This table holds calculated maximum gap near the Fermi level, change in volume per atom and distance to the site's neighbours for 10 point defects in crystals that contain aluminium. The calculations used r2SCAN and were run in GPAW 26.7.0.

```
crystal      crystal structure                      defect  max. gap near the Fermi level (eV)  change in volume (%)  mean distance to neighbours (Å)
Al3As2P                   P3m1                    16.7% Sn                               0.866                 5.284                           2.7005
AlN                  rock salt                     12.5% C                               4.455                 2.100                           2.0399
Al4As3P                   Pmm2  Sn-doped, cell of 32 atoms                               1.178                 1.789                           2.6062
AlF3                      R-3c  Ga-doped, cell of 32 atoms                               8.170                 1.183                           1.8902
Al2AsP                      Cm  Cd-doped, cell of 36 atoms                               1.536                 1.036                           2.5816
AlCuO2                    R-3m  Zn-doped, cell of 28 atoms                               1.193                 0.972                           1.9900
GaAlAs2                     Cm  Se-doped, cell of 32 atoms                               1.487                 0.855                           2.5584
Al2GaIn2Sb5               Imm2                      20% Sn                               0.344                 0.404                           2.6928
AlAs               zinc blende  Zn-doped, cell of 32 atoms                               1.769                -0.160                           2.4496
GaAlSb2                     Cm                    12.5% Si                               0.941                -2.993                           2.4615
```

The largest maximum gap near the Fermi level is found for Ga-doped AlF3, with 8.170 eV. The smallest is found for Al2GaIn2Sb5 with 20% Sn, with 0.344 eV. A larger maximum gap near the Fermi level tends to go with a smaller distance to the site's neighbours. This is a tendency, not a strict rule. Cd-doped Al2AsP and Zn-doped AlCuO2 go against this tendency. Cd-doped Al2AsP has the larger maximum gap near the Fermi level of the two (1.536 eV against 1.193 eV). Yet its distance to the site's neighbours is larger: 2.5816 Å against 1.9900 Å.